# Gap between filled and empty levels and maximum atomic spin moment of antimony-doped crystals

The values in the following table are gap between filled and empty levels and maximum atomic spin moment for 16 antimony-doped crystals, all computed with HSE06 in the unnamed plane-wave code.

| crystal | crystal structure | defect | gap between filled and empty levels (eV) | max. spin moment of an atom (μB) |
|---|---|---|---|---|
| PbTiO3 | P2_1/m | Sb-doped, cell of 30 atoms | 1.313 | 0.69 |
| Sr5TeSe4 | I4/m | Sb-doped, cell of 40 atoms | 0.878 | 0.53 |
| MgSe | wurtzite | Sb-doped, cell of 48 atoms | 1.346 | 0.40 |
| Ga2TeS2 | I4_1md | Sb-doped, cell of 40 atoms | 1.716 | 0.38 |
| MgZn6Te2Se5 | R3m | Sb-doped, cell of 42 atoms | 0.313 | 0.36 |
| ZnS | P6_3mc | Sb-doped, cell of 36 atoms | 1.364 | 0.36 |
| AgInTe2 | I-42d | Sb-doped, cell of 32 atoms | 0.341 | 0.33 |
| Mg2ZnSe2S | Cmc2_1 | Sb-doped, cell of 48 atoms | 1.172 | 0.30 |
| ZrSiO4 | I4_1/amd | Sb-doped, cell of 48 atoms | 1.244 | 0.28 |
| SrSiO3 | C2/c | Sb-doped, cell of 30 atoms | 2.120 | 0.28 |
| La2MgGeO6 | R-3 | Sb-doped, cell of 70 atoms | 1.302 | 0.23 |
| CdAg2SiS4 | Pmn2_1 | Sb-doped, cell of 32 atoms | 0.599 | 0.21 |
| ZrO2 | P2_1/c | Sb-doped, cell of 48 atoms | 1.218 | 0.20 |
| CdCu2SiS4 | Pmn2_1 | Sb-doped, cell of 32 atoms | 0.598 | 0.18 |
| SiO2 | I-42d | Sb-doped, cell of 48 atoms | 1.659 | 0.16 |
| ZnCu2SiSe4 | Pmn2_1 | Sb-doped, cell of 32 atoms | 0.380 | 0.14 |

In this table I see no clear relation between maximum atomic spin moment and gap between filled and empty levels.